### Data set on crystals that contain gallium: elastic constant C11, elastic constant C33, elastic constant C12 and density

Listed below are 17 crystals that contain gallium and their elastic constant C11, elastic constant C33, elastic constant C12 and density, each computed in MACE with MACE-MPA-0+D3(BJ).

\begin{tabular}{lrrrrr}
\hline
crystal & structure & C11 (GPa) & C33 (GPa) & C12 (GPa) & density (g/cm³) \\
\hline
GaBiO3 & R32 & 243.4 & 164.9 & 138 & 8.31 \\
Ga2In2Bi3As & R3m & 72.1 & 77.2 & 39 & 6.88 \\
BaLaGaO4 & I4mm & 203.2 & 211.5 & 88 & 6.83 \\
YGaO3 & P3m1 & 230.4 & 79.6 & 127 & 5.46 \\
AlGaIn3Sb5 & R3m & 79.7 & 88.9 & 34 & 5.40 \\
YGaN2 & P-4m2 & 193.9 & 110.8 & 85 & 5.31 \\
AlGa2N3 & P3m1 & 342.1 & 384.6 & 102 & 5.21 \\
AlGaIn3As5 & R3m & 100.4 & 114.2 & 45 & 5.16 \\
GaAlSb2 & P-4m2 & 101.2 & 78.4 & 26 & 4.90 \\
Ga4Se3S & P3m1 & 96.8 & 52.7 & 30 & 4.70 \\
Ga2GeS & I-42d & 95.8 & 74.5 & 56 & 4.60 \\
Li4GaIn3Se8 & R3m & 63.8 & 61.4 & 32 & 4.47 \\
GaSiO3 & P-31m & 333.2 & 214.7 & 109 & 4.18 \\
Al5GaN6 & R32 & 396.4 & 267.8 & 237 & 4.03 \\
AlGa2AsP2 & P3m1 & 154.0 & 158.9 & 62 & 3.99 \\
Y2GaInS6 & P-6m2 & 90.2 & 100.0 & 73 & 3.94 \\
GaAlP2 & P3m1 & 154.1 & 192.8 & 72 & 3.24 \\
\hline
\end{tabular}

When the elastic constant C33 is compared with the density across the table, no systematic trend emerges.